For 11 crystals of two elements, the maximum zone-centre phonon frequency without LO shift and Poisson's ratio listed here come from calculations with PET-OMAD-S, carried out in UPET.

```
crystal	structure	max. phonon at Γ, no LO shift (cm⁻¹)	Poisson's ratio
RbCl	CsCl type	98	0.2589
MgTe	rock salt	154	0.2546
LiBr	rock salt	175	0.2367
RhIr	P4/mmm	204	0.2335
GaSb	zinc blende	214	0.2702
BaO	zinc blende	268	0.4705
ScP	rock salt	306	0.2473
Al3Cu4	C2/m	330	0.3242
Ba3Si2	P4_32_12	343	0.2771
WS3	P4/nmm	539	0.2790
TiO2	Pnma	843	0.1980
```

In this set of crystals, the Poisson's ratio does not appear to depend in any clear way on the maximum zone-centre phonon frequency without LO shift. TiO2 has the lowest Poisson's ratio in the table (0.1980), and BaO the highest (0.4705).